Results for point defects in crystals that contain gallium: outward shift of the neighbours, maximum gap near the Fermi level and maximum shift of a host atom

For 15 point defects in crystals that contain gallium, the outward shift of the neighbours, maximum gap near the Fermi level and maximum shift of a host atom were computed at the PBEsol level in GPAW and are listed here.

| crystal | crystal structure | defect | mean outward shift of neighbours (Å) | max. gap near the Fermi level (eV) | max. shift of a host atom (Å) |
|---|---|---|---|---|---|
| AlGaAg2Se4 | I-4 | Ag-on-Ga antisite, cell of 32 atoms | 0.11 | 0.57 | 0.158 |
| GaP | R-3m | Ga-on-P antisite, cell of 28 atoms | 0.08 | 0.36 | 0.099 |
| GaF3 | R-3c | F vacancy, cell of 31 atoms | 0.03 | 3.70 | 0.077 |
| GaCuTeS | R3m | Cu-on-Ga antisite, cell of 28 atoms | 0.00 | 0.39 | 0.112 |
| Al2GaAs3 | I-4m2 | Al-on-Ga antisite, cell of 30 atoms | -0.01 | 1.33 | 0.006 |
| CaGa2S4 | Cccm | Ga-on-Ca antisite, cell of 28 atoms | -0.04 | 1.88 | 0.053 |
| AlGaIn2S6 | R3 | Al-on-In antisite (site 2 of 2), cell of 30 atoms | -0.13 | 0.93 | 0.164 |
| Ga8Se7S | – | Se vacancy (site 1 of 3), sheet, cell of 31 atoms | -0.13 | 0.94 | 0.524 |
| Ga2CuAgSe4 | I-4 | Ag vacancy, cell of 31 atoms | -0.22 | 0.31 | 0.230 |
| Ga3AlAs4 | P3m1 | Ga vacancy (site 3 of 3), cell of 31 atoms | -0.24 | 0.44 | 0.316 |
| Ga6TeSe5 | – | Ga vacancy (next to 1 Ga, 2 Se and 1 Te), sheet, cell of 35 atoms | -0.27 | 1.25 | 1.417 |
| Al4GaAs5 | Imm2 | As vacancy (next to 2 Al and 2 Ga), cell of 29 atoms | -0.27 | 0.56 | 0.337 |
| GaAlAs2 | R3m | As vacancy (next to 1 Al and 3 Ga), cell of 27 atoms | -0.28 | 0.76 | 0.305 |
| AlGa4As5 | I-4 | As vacancy (next to 4 Ga), cell of 29 atoms | -0.33 | 0.35 | 0.373 |
| Al2GaInSe6 | Pm | Se vacancy (site 2 of 6), cell of 29 atoms | -0.50 | 0.97 | 0.601 |

At the top of the range for outward shift of the neighbours was the Ag-on-Ga antisite in AlGaAg2Se4 with 0.11 Å. At the bottom was the Se vacancy in Al2GaInSe6 with -0.50 Å. Crystals with a larger maximum shift of a host atom mostly had a smaller outward shift of the neighbours, though not in every case. An exception to this was found in the Ag-on-Ga antisite in AlGaAg2Se4 compared with the Al-on-Ga antisite in Al2GaAs3: 0.158 Å against 0.006 Å for the maximum shift of a host atom, which is larger for the Ag-on-Ga antisite in AlGaAg2Se4, but 0.11 Å against -0.01 Å for the outward shift of the neighbours, which is larger for the Ag-on-Ga antisite in AlGaAg2Se4. The trend also failed for the Se vacancy in Ga8Se7S and the As vacancy in GaAlAs2. Although the Se vacancy in Ga8Se7S had a larger maximum shift of a host atom than the As vacancy in GaAlAs2 (0.524 Å vs. 0.305 Å), the outward shift of the neighbours of the Se vacancy in Ga8Se7S (-0.13 Å) was larger than that of the As vacancy in GaAlAs2 (-0.28 Å).